Crystals of space group C2: band gap and mean nearest-neighbour distance

The table lists the band gap and mean nearest-neighbour distance of 8 crystals of space group C2, calculated with r2SCAN in the unnamed code.

| crystal | band gap (eV) | mean nearest-neighbour distance (Å) |
|---|---|---|
| Ge3SnO8 | 3.518 | 1.76 |
| Ti3MoSi2C6 | 0.000 | 1.94 |
| NiPd5C2 | 0.000 | 1.98 |
| Ge3SnS8 | 2.652 | 2.24 |
| Ge3SnSe8 | 1.927 | 2.38 |
| Si5Ge7 | 0.749 | 2.39 |
| Si3Sn | 0.000 | 2.42 |
| ZnCd2S3 | 1.794 | 2.42 |

For Ge3SnO8 1.76 Å, Ge3SnS8 2.24 Å, Ge3SnSe8 2.38 Å, where a single element is replaced by its heavier homologue, the mean nearest-neighbour distance rises at every step. Band gap and mean nearest-neighbour distance show no systematic correlation here.